Calculated Poisson's ratio, shear modulus and Debye temperature of crystals that contain selenium

For 17 crystals that contain selenium, the table gives the Poisson's ratio, shear modulus and Debye temperature as obtained from Stillinger-Weber calculations carried out with LAMMPS.

\begin{tabular}{lrrrr}
\hline
crystal & structure & Poisson's ratio & shear modulus (GPa) & elastic Debye temperature (K) \\
\hline
Hg4TeSeS2 & P3m1 & 0.3517 & 18 & 165.41 \\
ZnHg3Te2SeS & Cm & 0.3504 & 18 & 169.87 \\
Hg5Te4Se & I-4 & 0.3458 & 15 & 142.90 \\
Hg4TeSeS2 & P1 & 0.3447 & 19 & 172.12 \\
Zn2HgTeSe2 & P3m1 & 0.3319 & 23 & 212.71 \\
CdHg5Se6 & P31m & 0.3248 & 21 & 178.03 \\
Zn3HgSe4 & P-4m2 & 0.3215 & 25 & 230.64 \\
Zn4TeSeS2 & Amm2 & 0.3186 & 35 & 317.68 \\
Cd5Hg2Te6Se & Imm2 & 0.3083 & 19 & 178.60 \\
Zn8Cd2Te3Se4S3 & Pm & 0.3079 & 32 & 282.42 \\
Zn3CdTeSe3 & R3m & 0.2968 & 31 & 266.99 \\
ZnCd8Hg3Se10S2 & P1 & 0.2761 & 29 & 239.66 \\
Cd3HgSe3S & R3m & 0.2720 & 30 & 241.99 \\
ZnCd3Se4 & Pc & 0.2683 & 31 & 261.93 \\
Cd3HgSeS3 & P3m1 & 0.2638 & 34 & 272.80 \\
ZnCd3SeS3 & Amm2 & 0.2476 & 39 & 322.19 \\
Cd3SeS2 & Imm2 & 0.2341 & 38 & 302.25 \\
\hline
\end{tabular}

Of the crystals listed, Hg4TeSeS2 (P3m1) has the highest Poisson's ratio, 0.3517, and Cd3SeS2 the lowest, 0.2341. There is a general tendency in the table for the shear modulus to be lower when the Poisson's ratio is higher. The trend does not hold for Zn4TeSeS2 and Cd3HgSe3S. With 0.3186, Zn4TeSeS2 has the higher Poisson's ratio (against 0.2720 for Cd3HgSe3S), but its shear modulus is higher: 35 GPa against 30 GPa. Another case of this kind is Zn2HgTeSe2 compared with Cd5Hg2Te6Se. Although the Poisson's ratio of Zn2HgTeSe2 (0.3319) is higher than that of Cd5Hg2Te6Se (0.3083), the shear modulus of Zn2HgTeSe2 (23 GPa) is higher than that of Cd5Hg2Te6Se (19 GPa).